Using CP2K 2026.2 with LDA, we calculated the band gap and effective electron mass for 8 crystals of space group R-3m. The table shows what came out. The calculations start from structures that had already been relaxed with r2SCAN.

| crystal | band gap (eV) | electron mass (mₑ) |
|---|---|---|
| Sc5Al3N8 | 0.300 | 0.31 |
| Sc4InN5 | 0.364 | 0.37 |
| LaGe2BiO6 | 0.634 | 0.59 |
| Al2CdSO3 | 1.536 | 0.25 |
| Zn2AlIn3O8 | 1.559 | 0.21 |
| Cs4GeSnCl12 | 2.178 | 0.60 |
| Mg4Zn3O7 | 2.279 | 0.31 |
| Zn2AlGa3O8 | 2.761 | 0.27 |

Cs4GeSnCl12 has the largest effective electron mass here, 0.60 mₑ, while Zn2AlIn3O8 has the smallest effective electron mass, 0.21 mₑ. The effective electron mass does not follow the band gap in any obvious direction for this set.